We calculated formation energy, elastic constant C33 and Poisson's ratio for 13 crystals that contain tantalum with PBEsol, using the unnamed code. The table gives the results.

```
crystal	formation energy (eV/atom)	C33 (GPa)	Poisson's ratio
Ti2Ta3 (I4/mmm)	0.09	193	0.414
Na2TaNbO6 (R3)	-2.63	218	0.277
TaNb3P4 (R-3m)	-0.65	252	0.298
TiTaGe (P-62m)	-0.54	255	0.292
ZrTaAlC (P-6m2)	-0.66	276	0.232
Ta8Pt (I4/mmm)	-0.20	304	0.335
TiTaSi2 (P-6m2)	-0.46	352	0.329
Ta3MoN2 (P3m1)	-0.75	453	0.321
TaWSi2C4 (P3m1)	0.13	457	0.325
TaNbRuC (P-6m2)	-0.41	493	0.336
TaWMo2N2 (P4mm)	-0.57	535	0.287
HfTaNb2N4 (P4mm)	-1.32	540	0.308
Ta2VN3 (P-6)	-1.24	669	0.255
```

The formation energy ranges from -2.63 eV/atom for Na2TaNbO6 to 0.13 eV/atom for TaWSi2C4. A higher Poisson's ratio generally goes with a higher formation energy in this set. One exception is Ta3MoN2 compared with TiTaGe: its Poisson's ratio is higher (0.321 against 0.292), but its formation energy is lower (-0.75 eV/atom against -0.54 eV/atom).